Using VASP at the PBE level, we calculated the density of states near the Fermi level and work function of 9 films with (010) faces. The values are listed below. Structural relaxation was done beforehand, with PBEsol.

```json
[
  {"crystal": "Hf4ZnSn(010)", "crystal structure": "C2/m", "film": "3.6 Å", "DOS within 0.2 eV of the Fermi level (states/eV per atom)": 1.173, "work function (eV)": 3.598},
  {"crystal": "Ta2W3(010)", "crystal structure": "Fmmm", "film": "6.8 Å", "DOS within 0.2 eV of the Fermi level (states/eV per atom)": 0.959, "work function (eV)": 4.826},
  {"crystal": "TiB(010)", "crystal structure": "Pnma", "film": "4.6 Å", "DOS within 0.2 eV of the Fermi level (states/eV per atom)": 0.884, "work function (eV)": 3.794},
  {"crystal": "HfTi3N2(010)", "crystal structure": "Amm2", "film": "13.9 Å", "DOS within 0.2 eV of the Fermi level (states/eV per atom)": 0.694, "work function (eV)": 3.558},
  {"crystal": "Ta2AsP(010)", "crystal structure": "Imm2", "film": "8.5 Å", "DOS within 0.2 eV of the Fermi level (states/eV per atom)": 0.660, "work function (eV)": 4.702},
  {"crystal": "Pt2Te3Se(010)", "crystal structure": "Cm", "film": "8.0 Å", "DOS within 0.2 eV of the Fermi level (states/eV per atom)": 0.620, "work function (eV)": 4.859},
  {"crystal": "ZrTiSi4(010)", "crystal structure": "Amm2", "film": "9.0 Å", "DOS within 0.2 eV of the Fermi level (states/eV per atom)": 0.500, "work function (eV)": 4.370},
  {"crystal": "CuSe2(010)", "crystal structure": "Pnnm", "film": "9.2 Å", "DOS within 0.2 eV of the Fermi level (states/eV per atom)": 0.481, "work function (eV)": 5.068},
  {"crystal": "MoSi2C3(010)", "crystal structure": "Imm2", "film": "14.4 Å", "DOS within 0.2 eV of the Fermi level (states/eV per atom)": 0.383, "work function (eV)": 5.145}
]
```

There is a general tendency for the density of states near the Fermi level to fall as the work function rises: a larger work function mostly goes with a lower density of states near the Fermi level. The trend does not hold everywhere. Compare Ta2W3(010) and HfTi3N2(010), with a work function of 4.826 eV and 3.558 eV respectively. Although Ta2W3(010) has the larger work function, its density of states near the Fermi level of 0.959 states/eV per atom is higher than the 0.694 states/eV per atom found for HfTi3N2(010). With a work function of 3.598 eV, Hf4ZnSn(010) is very close to HfTi3N2(010) (3.558 eV), but the density of states near the Fermi level differs markedly between the two (1.173 states/eV per atom against 0.694 states/eV per atom).